Germanium-doped crystals that contain antimony, calculated density of states near the Fermi level and distance to the site's neighbours

We calculated density of states near the Fermi level and distance to the site's neighbours for 7 germanium-doped crystals that contain antimony with PBEsol. VASP 6.6.1 was used for all runs. The results are listed below.

| crystal | crystal structure | defect | DOS within 0.4 eV of the Fermi level (states/eV per atom) | mean distance to neighbours (Å) |
|---|---|---|---|---|
| Sb | R-3m | Ge-doped, cell of 32 atoms | 0.3 | 3.00 |
| In3Sb2As | P3m1 | Ge-doped, cell of 24 atoms | 0.2 | 2.64 |
| Mg4InSb | R-3m | Ge-doped, cell of 24 atoms | 0.2 | 2.84 |
| SrMgCuSb2 | P3m1 | Ge-doped, cell of 30 atoms | 0.5 | 2.58 |
| In2SbAs | R3m | Ge-doped, cell of 28 atoms | 0.1 | 2.60 |
| SnSb2Te2Se2 | R-3m | Ge-doped, cell of 28 atoms | 0.4 | 2.82 |
| Ti2SbP | P6_3/mmc | Ge-doped, cell of 32 atoms | 0.5 | 2.69 |

In this table the density of states near the Fermi level and the distance to the site's neighbours show no clear relation.